**Table of density of states near the Fermi level and work function: films with (100) faces that contain silver**

The table below lists the density of states near the Fermi level and work function of 6 films with (100) faces that contain silver, which I calculated with LDA in SIESTA 5.4.2.

| crystal | crystal structure | film | DOS within 0.2 eV of the Fermi level (states/eV per atom) | work function (eV) |
|---|---|---|---|---|
| BaNiAgP2(100) | I-4m2 | 8.2 Å | 0.6 | 3.7 |
| InNiAg(100) | I4mm | 7.9 Å | 0.6 | 4.3 |
| Cu3Ag3Sb2(100) | – | 9 Å, Ag at the surface | 0.3 | 4.6 |
| Ag3Sn(100) | Pmmn | 4.8 Å | 0.5 | 4.7 |
| LiFe2AgAs2(100) | – | 8 Å, Ag at the surface | 0.8 | 4.8 |
| Cu3Ag3Si2(100) | – | 7 Å, Ag at the surface | 0.3 | 4.8 |

There is no clear tendency linking work function and density of states near the Fermi level among these entries.